The table holds calculated formation energy, maximum zone-centre phonon frequency without LO shift and volume per atom of 13 crystals that contain arsenic. Method: LDA. Program: the unnamed code. The mean atomic mass is not a calculated result. It follows from the formula.

| crystal | structure | mean atomic mass (u) | formation energy (eV/atom) | max. phonon at Γ, no LO shift (cm⁻¹) | volume per atom (Å³) |
|---|---|---|---|---|---|
| NiGeAs | half-Heusler | 68.75 | -0.175 | 188.5 | 15.3 |
| As2SeO2 | I4/mmm | 52.16 | -0.717 | 461.1 | 13.6 |
| PtGeAs | half-Heusler | 114.21 | -0.280 | 167.1 | 18.0 |
| LaPd2As2 | I4/mmm | 100.32 | -0.946 | 244.5 | 18.5 |
| Zn2AsBr | R3m | 71.40 | -0.386 | 268.9 | 23.5 |
| AlB5As6 | P-6m2 | 44.21 | 0.644 | 750.2 | 18.9 |
| CoAs6Te2 | P-62m | 84.85 | 0.202 | 185.6 | 20.2 |
| Al2AsP | P3m1 | 39.96 | -0.532 | 456.9 | 21.1 |
| Ru2AsTe | Pmm2 | 101.17 | 0.092 | 278.1 | 17.2 |
| Mg4As2Se | P4/mmm | 46.58 | -0.531 | 277.6 | 21.9 |
| Hg2AsI | R3m | 150.75 | -0.168 | 197.8 | 31.7 |
| BaBiAsO6 | P312 | 57.47 | -1.842 | 651.7 | 14.9 |
| Al2InBAs4 | R3m | 59.91 | -0.081 | 630.1 | 21.3 |

AlB5As6 has the highest maximum zone-centre phonon frequency without LO shift in the table, 750.2 cm⁻¹. The lowest maximum zone-centre phonon frequency without LO shift belongs to PtGeAs, with 167.1 cm⁻¹. Where the maximum zone-centre phonon frequency without LO shift is higher, the mean atomic mass is mostly lower. Compare Ru2AsTe and NiGeAs. For Ru2AsTe, the maximum zone-centre phonon frequency without LO shift is 278.1 cm⁻¹, for NiGeAs it is 188.5 cm⁻¹. So the maximum zone-centre phonon frequency without LO shift of Ru2AsTe is higher. But the mean atomic mass of Ru2AsTe, 101.17 u, is higher than that of NiGeAs, 68.75 u. Ru2AsTe and Mg4As2Se almost match in maximum zone-centre phonon frequency without LO shift (278.1 cm⁻¹, 277.6 cm⁻¹). In mean atomic mass they differ clearly (101.17 u, 46.58 u).

Compared with measurement, LDA usually underestimates volumes slightly. Densities are overestimated slightly as a result.